The values in this table are calculated density and volume per atom for 11 crystals that contain antimony, obtained with MS-B86bl as implemented in VASP 6.6.1.

| crystal | structure | density (g/cm³) | volume per atom (Å³) |
|---|---|---|---|
| GaInSb2 | P3m1 | 5.463 | 32.5 |
| Ga3In4BSb8 | P3m1 | 5.568 | 30.8 |
| Tl4Bi3Sb | I4/mmm | 10.663 | 30.5 |
| In4Bi3Sb | I4mm | 8.420 | 29.8 |
| AlIn3Sb3N | P3m1 | 5.394 | 28.9 |
| In6SbP5 | P3m1 | 4.832 | 27.6 |
| InBSb2 | P3m1 | 5.891 | 26.0 |
| LiSbSe2 | I4_1/amd | 5.101 | 23.3 |
| Li2InSbSe4 | I-4m2 | 5.189 | 22.7 |
| Al6SbP5 | P3m1 | 2.732 | 22.2 |
| Ga6SbP5 | P3m1 | 4.409 | 21.8 |

The volume per atom and the density tend to rise together: a larger volume per atom usually goes with a higher density. Compare GaInSb2 and In4Bi3Sb: the volume per atom is 32.5 Å³ for GaInSb2 and 29.8 Å³ for In4Bi3Sb, while the density is 5.463 g/cm³ and 8.420 g/cm³. So the crystal with the larger volume per atom here has the lower density. For any crystal, density equals mean atomic mass over volume per atom. A mass in u divided by a volume in Å³, times 1.6605, yields the density in g/cm³. Splitting the table gives a mean density of 3.991 g/cm³ for the 3 crystals that contain phosphorus and 6.461 g/cm³ for all others.